Calculated densities of crystals of space group P-6m2

This page gives calculated densities for 19 crystals of space group P-6m2. The calculations were done in GPAW at the PBE+D3(BJ) level. The mean atomic mass is not a calculated result. It follows directly from the formula.

```
crystal    mean atomic mass (u)  density (g/cm³)
WMoP2Cl2                   68.8             6.71
In2SeS                     85.2             5.11
TaBiS4                     86.4             6.75
GeC3                       27.2             3.38
Ti2NbMoS8                  45.1             4.15
GaAuS2                     82.7             5.99
TaVSe4                     91.3             7.63
WPI                       113.9             9.61
GaAuTe2                   130.5             6.93
GaInTeSe                   97.8             5.48
NbVO4                      34.6             5.06
NbBiTe4                   135.4             8.08
TaMo3Se8                   91.7             7.59
NbSbS4                     57.2             4.72
AlB7P8                     21.9             2.27
NbWTeS3                    83.4             7.19
WSnTeS3                    87.7             6.91
GaSe                       74.3             5.03
ReW3Se8                   114.1             9.63
```

On the whole, the density and the mean atomic mass go up together: a higher density tends to come with a higher mean atomic mass. NbWTeS3 and GaInTeSe go the other way. Although the density of NbWTeS3 (7.19 g/cm³) is higher than that of GaInTeSe (5.48 g/cm³), the mean atomic mass of NbWTeS3 (83.4 u) is lower than that of GaInTeSe (97.8 u).

With a volume per atom of 29.6 Å³ against 19.3 Å³ for NbWTeS3, the atoms of GaInTeSe are spread out enough to make it the less dense of the two, despite their higher mass. In2SeS and NbVO4 have nearly the same density (5.11 g/cm³ and 5.06 g/cm³), but clearly different mean atomic masses (85.2 u and 34.6 u).